The table lists the effective electron mass, effective hole mass and band gap of 7 crystals of space group Pm, calculated with GLLB-SC in GPAW. The calculations used structures that had previously been relaxed with LDA.

```
crystal      electron mass (mₑ)  hole mass (mₑ)  band gap (eV)
TaSbO5                    0.530             2.3           3.64
Mg3Cd4HgS8                0.233             0.6           2.79
Zn5CdHg2S8                0.181             0.5           2.18
Mg3Cd4HgTe8               0.133             0.3           1.78
MgCd2HgTe4                0.091             0.2           1.30
Zn5CdHg2Te8               0.081             0.2           1.18
SnH5CI2BrN2               0.285             0.1           0.92
```

Across the table, the effective hole mass spans from 0.1 mₑ for SnH5CI2BrN2 up to 2.3 mₑ for TaSbO5. On the whole, the band gap and the effective hole mass rise together, with a larger band gap mostly matching a larger effective hole mass.